Table of mean nearest-neighbour distance and Fermi velocity for crystals that contain tellurium

This table covers 11 crystals that contain tellurium. For each, it gives the mean nearest-neighbour distance and Fermi velocity. We calculated them with revTPSS in VASP 6.6.1.

| crystal | mean nearest-neighbour distance (Å) | mean Fermi velocity (×10⁵ m/s) |
|---|---|---|
| MnCoTe (half-Heusler) | 2.501 | 4.868 |
| HgCdTe2 (P-6m2) | 2.806 | 2.772 |
| AsTe (rock salt) | 2.937 | 15.194 |
| PtGeTeS (R3m) | 2.627 | 8.292 |
| LuTe (rock salt) | 2.992 | 8.346 |
| LiTiTe2 (P-3m1) | 2.825 | 2.581 |
| PtTe2 (CdI2 type) | 2.696 | 5.557 |
| CdTe (rock salt) | 3.021 | 5.446 |
| ZrTe (zinc blende) | 2.799 | 2.458 |
| PdTe2 (CdI2 type) | 2.701 | 6.560 |
| MnZnTeSe (P3m1) | 2.721 | 3.834 |

There is no clear trend between the mean nearest-neighbour distance and the Fermi velocity among these crystals.